**Point defects in crystals that contain tin: substitution energy, density of states near the Fermi level, change in volume per atom and distance to the site's neighbours**

The table lists substitution energy, density of states near the Fermi level, change in volume per atom and distance to the site's neighbours for 11 point defects in crystals that contain tin, calculated with r2SCAN in the unnamed plane-wave code.

| crystal | crystal structure | defect | substitution energy (eV) | DOS within 0.4 eV of the Fermi level (states/eV per atom) | change in volume (%) | mean distance to neighbours (Å) |
|---|---|---|---|---|---|---|
| Ti2Sn | P6_3/mmc | Zr-doped, cell of 36 atoms | −0.24 | 0.769 | 0.91 | 3.0631 |
| MnCo2Sn | Heusler | Ni-doped, cell of 32 atoms | −0.53 | 0.466 | 0.37 | 2.6011 |
| CoCuSn4 | P4/mmm | Fe-doped, cell of 24 atoms | 0.66 | 0.460 | −1.89 | 2.6608 |
| LaNiAuSn2 | Cmme | Bi-doped, cell of 30 atoms | 0.40 | 0.393 | 0.86 | 2.8568 |
| Ir5Sn7 | I4mm | Ru-doped, cell of 36 atoms | 0.36 | 0.379 | −0.18 | 2.7422 |
| GeSn2Te4 | P-1 | Bi-doped, cell of 35 atoms | 0.05 | 0.356 | 0.85 | 3.1380 |
| Au5Sn | R32 | Zr-doped, cell of 24 atoms | −1.81 | 0.319 | −0.29 | 2.9191 |
| Ba5Ga5Sn | P-6m2 | As-doped, cell of 44 atoms | −0.95 | 0.302 | −1.24 | 3.3978 |
| Ge2Sn | P3m1 | B-doped, cell of 24 atoms | 1.52 | 0.120 | −3.81 | 2.2190 |
| Si3Ge4Sn | Cm | B-doped, cell of 32 atoms | 0.79 | 0.100 | −2.68 | 2.1897 |
| GeSn2C | Cm | Ga-doped, cell of 36 atoms | −0.68 | 0.080 | −1.56 | 2.0371 |

- Of all entries, Zr-doped Ti2Sn reaches the largest change in volume per atom (0.91 %), while B-doped Ge2Sn has the smallest (−3.81 %).
- Where the density of states near the Fermi level is higher, the change in volume per atom is usually larger too.
- Compare Fe-doped CoCuSn4 with Bi-doped GeSn2Te4: density of states near the Fermi level 0.460 states/eV per atom and 0.356 states/eV per atom, change in volume per atom −1.89 % and 0.85 %. Here the higher density of states near the Fermi level comes with the smaller change in volume per atom.
- For the remaining entries the mean change in volume per atom is −0.21 %, against −1.80 % for the 4 that contain germanium.

Defect energies are for neutral defects, with atoms exchanged with the pure elements.